Crystals of space group Pm compared by formation energy, density, volume per atom and density of states near the Fermi level

Using AM05 in VASP, formation energy, density, volume per atom and density of states near the Fermi level were calculated for 13 crystals of space group Pm, and the table gives the results.

```
crystal,formation energy (eV/atom),density (g/cm³),volume per atom (Å³),DOS within 0.2 eV of the Fermi level (states/eV per atom)
ZrHfTi2Si4,-0.9228,6.316,15.70,0.28
PdPt3Si3Ge,-0.6692,11.718,15.03,0.24
HfTi2MoSi4,-0.7301,6.777,14.78,0.55
HfTi2WSi4,-0.6634,8.043,14.72,0.52
Hf2NiPtSi4,-0.7087,10.376,14.47,0.28
Ni3PtGe4,-0.4147,9.889,13.89,0.31
NiPtIr2Si4,-0.7421,11.343,13.73,0.23
Al4Ni3Pt,-0.6836,7.889,12.61,0.35
Ni3PtSi4,-0.6464,8.015,12.52,0.26
Ta2NbCN2,-0.8929,11.888,11.52,0.22
Ta2WCN2,-0.6918,14.599,11.10,0.15
SiC,0.5313,3.283,10.14,0.21
VCrB7C,-0.2520,4.377,7.23,0.11
```

ZrHfTi2Si4 shows the largest volume per atom here (15.70 Å³), VCrB7C the smallest (7.23 Å³). The volume per atom and the density of states near the Fermi level tend to rise together: a crystal whose volume per atom is larger usually has a higher density of states near the Fermi level. PdPt3Si3Ge runs against this: its volume per atom is larger than that of Al4Ni3Pt (15.03 Å³ against 12.61 Å³), yet its density of states near the Fermi level, 0.24 states/eV per atom, is lower than the 0.35 states/eV per atom of Al4Ni3Pt. For the 4 crystals that contain carbon, the mean volume per atom comes to 10.00 Å³. The other crystals give a mean of 14.16 Å³.